Calculations with r2SCAN in GPAW gave the density of states near the Fermi level, formation energy and mean nearest-neighbour distance of 10 crystals of space group P4/mmm that contain selenium. The table below shows the results.

<table>
<tr><th>crystal</th><th>DOS within 0.2 eV of the Fermi level (states/eV per atom)</th><th>formation energy (eV/atom)</th><th>mean nearest-neighbour distance (Å)</th></tr>
<tr><td>Pt2SeO</td><td>0.573</td><td>0.3475</td><td>2.442</td></tr>
<tr><td>Cd2Sn2TeSe3</td><td>0.164</td><td>−0.4490</td><td>2.957</td></tr>
<tr><td>LaTiSeO2</td><td>0.374</td><td>−2.5296</td><td>2.287</td></tr>
<tr><td>Pt2SeS</td><td>0.477</td><td>−0.0378</td><td>2.572</td></tr>
<tr><td>CdPtTeSe</td><td>0.322</td><td>−0.2870</td><td>2.787</td></tr>
<tr><td>ZnPbSeS</td><td>0.186</td><td>−0.4610</td><td>2.816</td></tr>
<tr><td>PtGeTeSe</td><td>0.352</td><td>−0.1173</td><td>2.758</td></tr>
<tr><td>CsCu4Se3</td><td>0.452</td><td>−0.4643</td><td>2.595</td></tr>
<tr><td>NaCu4Se3</td><td>0.374</td><td>−0.3826</td><td>2.546</td></tr>
<tr><td>ZnHgSeS</td><td>0.248</td><td>−0.2924</td><td>2.713</td></tr>
</table>

The smallest mean nearest-neighbour distance is found for LaTiSeO2, with 2.287 Å. The largest is found for Cd2Sn2TeSe3, with 2.957 Å. The density of states near the Fermi level and the mean nearest-neighbour distance tend to move in opposite directions. A higher density of states near the Fermi level usually goes with a smaller mean nearest-neighbour distance. Pt2SeS and LaTiSeO2 are an exception. Pt2SeS has the higher density of states near the Fermi level (0.477 states/eV per atom against 0.374 states/eV per atom). Yet its mean nearest-neighbour distance is larger, at 2.572 Å against 2.287 Å.